For 10 films that contain niobium, we compute the surface energy and work function with PBE, using VASP, and collect the results in the table below.

```json
[
  {"crystal": "Nb6C5(110)", "crystal structure": "C2/m", "film": "4.5 Å", "surface energy (J/m²)": 2.76, "work function (eV)": 3.354},
  {"crystal": "TaNb5P6(010)", "crystal structure": "Imm2", "film": "15.1 Å", "surface energy (J/m²)": 2.64, "work function (eV)": 4.590},
  {"crystal": "TaNbCN(11-20)", "crystal structure": "P3m1", "film": "7.5 Å", "surface energy (J/m²)": 2.70, "work function (eV)": 4.190},
  {"crystal": "HfTaNb2N4(11-20)", "crystal structure": "P3m1", "film": "7.5 Å", "surface energy (J/m²)": 2.45, "work function (eV)": 3.988},
  {"crystal": "ZrTiNbN3(010)", "crystal structure": "Imm2", "film": "8.9 Å", "surface energy (J/m²)": 1.28, "work function (eV)": 2.648},
  {"crystal": "Ta2NbGe6(001)", "crystal structure": "C222", "film": "13.6 Å", "surface energy (J/m²)": 1.73, "work function (eV)": 4.377},
  {"crystal": "NbAs2(100)", "crystal structure": "C2/m", "film": "16.4 Å", "surface energy (J/m²)": 1.42, "work function (eV)": 4.723},
  {"crystal": "Nb3Mo4(110)", "crystal structure": "C2/m", "film": "9.2 Å", "surface energy (J/m²)": 3.00, "work function (eV)": 3.749},
  {"crystal": "Ta5NbC6(010)", "crystal structure": "C2/m", "film": "4.8 Å", "surface energy (J/m²)": 3.40, "work function (eV)": 4.186},
  {"crystal": "NbC(001)", "crystal structure": "rock salt", "film": "13.4 Å", "surface energy (J/m²)": 1.37, "work function (eV)": 3.715}
]
```

In this table, the work function and the surface energy show no clear relation. Of all the crystals here, Ta5NbC6(010) shows the highest surface energy, at 3.40 J/m², while ZrTiNbN3(010) shows the lowest surface energy, at 1.28 J/m². With a work function of 3.749 eV for Nb3Mo4(110) and 3.715 eV for NbC(001), the two crystals are almost equal in this respect, yet the surface energy is 3.00 J/m² for Nb3Mo4(110) and 1.37 J/m² for NbC(001).